### Table of crystals of three elements with their net spin moment per atom and band gap

The table lists the net spin moment per atom and band gap of 6 crystals of three elements, calculated with HSE06 in VASP. Before these calculations, the crystal structures were relaxed with PBEsol. Unlike the other columns, the mean atomic mass comes from the formula alone, not from the calculations.

```
crystal             net moment per atom (μB)  band gap (eV)  mean atomic mass (u)
SrMnBi2 (P4/nmm)                         0.0           0.00                   140
MgNiO2 (R-3m)                            0.5           4.82                    29
Nb2MnO6 (P4_2/mnm)                       0.6           1.82                    37
DyGa5Co (P4/mmm)                         0.7           0.00                    81
CrAgTe2 (P-3m1)                          0.8           0.00                   104
GdNbO4 (C2/c)                            1.2           5.13                    52
```

Crystals with a higher mean atomic mass mostly have a smaller band gap. The tendency does not hold for GdNbO4 and MgNiO2. Although GdNbO4 has a higher mean atomic mass (52 u against 29 u), its band gap is larger than that of MgNiO2 (5.13 eV against 4.82 eV). If we average over the 3 crystals that contain oxygen, we obtain a band gap of 3.92 eV. The remaining crystals give 0.00 eV.